We calculate the densities of states near the Fermi level of 9 crystals that contain tungsten with LDA+SOC, running VASP, and collect the results in this table. The calculations start from structures already relaxed with r2SCAN. The mean atomic mass column needs only the formula of each crystal, not a calculation.

```
crystal  structure  mean atomic mass (u)  DOS within 0.2 eV of the Fermi level (states/eV per atom)
Al2WMo5      P-4m2                 89.69                                                      0.453
TaW2Mo3     P4/mmm                139.41                                                      0.499
W6Mo          C2/m                171.28                                                      0.469
WMoSiC        Pmm2                 79.97                                                      0.486
W2MoSi6       C2/m                 70.24                                                      0.085
Pt2WMo5      P-4m2                131.72                                                      0.941
NbWSiC        Pmm2                 79.21                                                      0.477
W2N          P-31m                127.23                                                      0.567
VWSiC         Pmm2                 68.72                                                      0.610
```

Across these crystals, the mean atomic mass and the density of states near the Fermi level do not relate in any obvious pattern. At 0.941 states/eV per atom, the density of states near the Fermi level of Pt2WMo5 is the highest in the table. W2MoSi6 sits at the other end with 0.085 states/eV per atom.